# Data set of crystals of space group P4/mmm that contain carbon with mean nearest-neighbour distance, minimum optical phonon frequency, elastic constant C12 and elastic constant C11

The data set covers 8 crystals of space group P4/mmm that contain carbon. For each of them it gives the mean nearest-neighbour distance, minimum optical phonon frequency, elastic constant C12 and elastic constant C11, calculated with PET-OMat-S using UPET.

| crystal | mean nearest-neighbour distance (Å) | min. optical phonon at Γ (cm⁻¹) | C12 (GPa) | C11 (GPa) |
|---|---|---|---|---|
| TaMoC2 | 2.212 | 71.46 | 264.5 | 538 |
| Mn2FeSiC | 2.014 | -85.38 | 127.5 | 432 |
| Fe6GeSnC2 | 2.037 | 114.94 | 122.3 | 386 |
| Ga3Ni9C | 2.248 | 82.45 | 109.1 | 309 |
| Ti6AlGaC2 | 2.258 | 148.66 | 76.7 | 298 |
| SrGaCO2 | 2.185 | 31.25 | 79.4 | 151 |
| Na4Ca2CS2 | 2.609 | -95.85 | 24.3 | 69 |
| Na4Mg2CS2 | 2.606 | 79.91 | 26.2 | 64 |

At the top end of the elastic constant C12 range stands TaMoC2 with 264.5 GPa. The bottom end is Na4Ca2CS2 with 24.3 GPa. A higher elastic constant C12 usually goes with a higher elastic constant C11 in this table, with some exceptions. One exception is SrGaCO2: its elastic constant C12 is higher than that of Ti6AlGaC2 (79.4 GPa against 76.7 GPa), yet its elastic constant C11 is lower, at 151 GPa against 298 GPa.

Imaginary phonon frequencies are listed as negative numbers in this table. Any such entry shows that the structure is unstable as given.